Using PBE0 as implemented in VASP, we obtain the band gaps of 11 crystals that contain magnesium, shown in the table. Unlike the other columns, the mean atomic mass comes directly from the formula rather than from the calculations.

```
crystal               band gap (eV)  mean atomic mass (u)
MgHgSe2 (P-4m2)                 2.1                 95.71
MgTe (zinc blende)              3.9                 75.95
Mg2Sn (antifluorite)            0.0                 55.77
MgSe (zinc blende)              4.3                 51.64
Mg3SnO (Pm-3m)                  1.3                 41.52
MgS (wurtzite)                  5.2                 28.18
MgS (zinc blende)               5.2                 28.18
Mg2SO (P3m1)                    3.3                 24.17
MgF2 (rutile)                  10.2                 20.77
MgO (zinc blende)               6.0                 20.15
MgO (P6_3/mmc)                  5.8                 20.15
```

In most cases, the crystal with the larger band gap has the lower mean atomic mass. The tendency does not hold for MgTe and Mg3SnO. With a band gap of 3.9 eV, MgTe exceeds Mg3SnO (1.3 eV) in this respect, but its mean atomic mass of 75.95 u is higher than that of Mg3SnO, which is 41.52 u.